# The band gaps of crystals that contain gallium as calculated

This table holds calculated band gaps for 11 crystals that contain gallium. I ran the calculations in GPAW 26.7.0 at the rSCAN level. For the structures I relied on a prior relaxation with PBE. No calculation was needed for the mean atomic mass, since the formula fixes it. These results say nothing about whether each crystal can be made. Some of the crystals have so far been described only on paper.

```
crystal	structure	band gap (eV)	mean atomic mass (u)
GaHO2	Pmn2_1	3.5	26
YGaN2	P3m1	1.2	47
GaInCu2O4	P-3m1	0.6	47
GaInCu2S4	I-4	0.6	55
LuGaO3	P6_3/mmc	2.7	59
AlGaSbP	I2_12_12_1	0.8	62
AlGa3In2As3P3	P1	1.2	65
Al3Ga2Sb2As3	Cm	0.8	69
AlGaSbAs	Pmm2	0.4	73
GaAlSb2	R3m	0.5	85
Al3Ga3Bi2Sb3As	Cm	0.3	96
```

- Of the crystals listed, GaHO2 has the largest band gap (3.5 eV) and Al3Ga3Bi2Sb3As the smallest band gap (0.3 eV).
- I find that a larger band gap usually goes with a lower mean atomic mass here.
- One deviation concerns AlGa3In2As3P3 and GaInCu2O4: with 1.2 eV against 0.6 eV, AlGa3In2As3P3 has the larger band gap, yet its mean atomic mass, 65 u, is higher than the 47 u of GaInCu2O4.
- I find another exception in AlGaSbP versus GaInCu2S4. The band gap is larger for AlGaSbP, 0.8 eV against 0.6 eV, but the mean atomic mass of AlGaSbP (62 u) is higher than that of GaInCu2S4 (55 u).
- Separating out the 3 crystals that contain oxygen gives a mean band gap of 2.3 eV for them and 0.7 eV for the rest.